The table below lists the volume per atom, density of states near the Fermi level, density and Fermi velocity of 10 crystals that contain tungsten, all calculated with r2SCAN in VASP.

<table>
<tr><th>crystal</th><th>structure</th><th>volume per atom (Å³)</th><th>DOS within 0.2 eV of the Fermi level (states/eV per atom)</th><th>density (g/cm³)</th><th>mean Fermi velocity (×10⁵ m/s)</th></tr>
<tr><td>AlWCO</td><td>P3m1</td><td>11.7</td><td>0.4</td><td>8.499</td><td>3.201</td></tr>
<tr><td>AlCu2W</td><td>P4/mmm</td><td>13.1</td><td>0.2</td><td>10.703</td><td>7.396</td></tr>
<tr><td>AlCuRuW</td><td>Pmmm</td><td>13.9</td><td>0.4</td><td>11.173</td><td>5.507</td></tr>
<tr><td>TiCuRuW</td><td>P4mm</td><td>14.3</td><td>0.4</td><td>11.514</td><td>4.074</td></tr>
<tr><td>TaWSiC</td><td>Pmm2</td><td>13.6</td><td>0.4</td><td>12.363</td><td>4.159</td></tr>
<tr><td>VW</td><td>Cmmm</td><td>14.7</td><td>0.9</td><td>13.300</td><td>5.004</td></tr>
<tr><td>Pd2W</td><td>I4/mmm</td><td>15.1</td><td>0.7</td><td>14.508</td><td>1.955</td></tr>
<tr><td>RuW</td><td>P4/nmm</td><td>14.9</td><td>1.1</td><td>15.893</td><td>4.150</td></tr>
<tr><td>TaW2Mo</td><td>P2/m</td><td>16.2</td><td>0.3</td><td>16.527</td><td>7.861</td></tr>
<tr><td>TaW</td><td>CsCl type</td><td>16.9</td><td>0.7</td><td>17.971</td><td>6.906</td></tr>
</table>

The volume per atom is largest for TaW, at 16.9 Å³, and smallest for AlWCO, at 11.7 Å³. If you plot the volume per atom against the density, most points follow a rising trend, so a higher density usually means a larger volume per atom.

Not every pair follows the trend. Compare TaWSiC and AlCuRuW: the density is 12.363 g/cm³ for TaWSiC and 11.173 g/cm³ for AlCuRuW, while the volume per atom is 13.6 Å³ and 13.9 Å³, so here the volume per atom is smaller for the crystal whose density is higher. Dividing the mean atomic mass by the volume per atom gives the density. For masses in u and volumes in Å³, the conversion factor to g/cm³ is 1.6605. If we split the table into the 3 crystals that contain aluminium and the remaining ones, the mean volume per atom is 12.9 Å³ for the first group and 15.1 Å³ for the second.